Computed values of outward shift of the neighbours and defect formation energy for point defects in crystals that contain silicon

The table lists the outward shift of the neighbours and defect formation energy of 12 point defects in crystals that contain silicon, calculated with PBE+D3(BJ) in VASP 6.6.1.

```
crystal     crystal structure                                               defect  mean outward shift of neighbours (Å)  defect formation energy (eV)
MgAl2SiO6               P-3m1                  Mg-on-Si antisite, cell of 40 atoms                                  0.15                         2.286
SiSnS4                  P-4m2                         Si vacancy, cell of 23 atoms                                 -0.34                         5.199
SiSnSe2S2                  Pm  S vacancy (next to 1 Si and 2 Sn), cell of 23 atoms                                  0.04                         1.609
ZnSiN2                    R3m                         Si vacancy, cell of 27 atoms                                  0.49                         5.366
SiC                    P6_3mc            C vacancy (site 1 of 2), cell of 31 atoms                                  0.02                         3.675
ZnAl2SiO6               P-3m1                  Si-on-Zn antisite, cell of 40 atoms                                 -0.26                         0.188
MgSiO3                    R3c                         Mg vacancy, cell of 39 atoms                                  0.08                         8.512
SiSe2                    Ibam                         Se vacancy, cell of 35 atoms                                 -0.05                         1.520
Be2SiGeAs4                I-4    Si-on-Be antisite (site 2 of 2), cell of 40 atoms                                  0.13                         2.186
Hg2SiO4                  Fddd                          O vacancy, cell of 27 atoms                                  0.02                         3.129
SiP2                     Pbam           Si vacancy (site 1 of 2), cell of 47 atoms                                 -0.28                         2.478
Si3As2O9               P6_3/m  O vacancy (next to 1 As and 1 Si), cell of 27 atoms                                 -0.31                         4.217
```

Knowing the defect formation energy of a crystal here says little about its outward shift of the neighbours.

Energies of the neutral defects are referred to the pure elements, with which the atoms are exchanged.